Calculated formation energy, elastic constant C13, longitudinal speed of sound and mean nearest-neighbour distance for crystals of space group P4/mmm that contain platinum

The table lists the formation energy, elastic constant C13, longitudinal speed of sound and mean nearest-neighbour distance of 15 crystals of space group P4/mmm that contain platinum, calculated with PET-OMat-S in UPET.

```
crystal    formation energy (eV/atom)  C13 (GPa)  longitudinal speed of sound (km/s)  mean nearest-neighbour distance (Å)
Mn4Fe5Pt                         0.05        159                                5.05                                2.459
FeCo6Pt                         −0.01        106                                4.87                                2.513
Ni3PtMo4                        −0.07        188                                5.57                                2.639
PtWMo2                          −0.07        225                                5.04                                2.793
NiCu2Pt                         −0.07        156                                4.59                                2.599
Fe3Co2Pt                        −0.09        162                                5.17                                2.494
Mn9Ni2Pt                        −0.10        105                                5.40                                2.513
Fe4Ni3Pt                        −0.11        139                                5.25                                2.528
Sc2V2CuPt                       −0.13         90                                4.33                                2.744
Fe2Pd5Pt                        −0.13        125                                4.55                                2.744
Fe5Ni2Pt3                       −0.14        144                                4.94                                2.574
Mn6PtIrN2                       −0.33         48                                4.00                                2.097
Ti2AgPt                         −0.41        105                                4.53                                2.788
Zr2CuPt                         −0.55        125                                4.13                                2.857
Pt4SiGe                         −0.56        137                                4.16                                2.497
```

The extremes of the formation energy were 0.05 eV/atom for Mn4Fe5Pt and −0.56 eV/atom for Pt4SiGe. Across the table, the formation energy and the longitudinal speed of sound mostly increased together. The comparison of FeCo6Pt with Mn9Ni2Pt ran counter to this: a formation energy of −0.01 eV/atom against −0.10 eV/atom came with a longitudinal speed of sound of 4.87 km/s against 5.40 km/s, so the longitudinal speed of sound of FeCo6Pt was lower. A second deviation was observed for NiCu2Pt, whose formation energy of −0.07 eV/atom exceeded the −0.11 eV/atom of Fe4Ni3Pt, and whose longitudinal speed of sound of 4.59 km/s was nonetheless lower than that of Fe4Ni3Pt (5.25 km/s).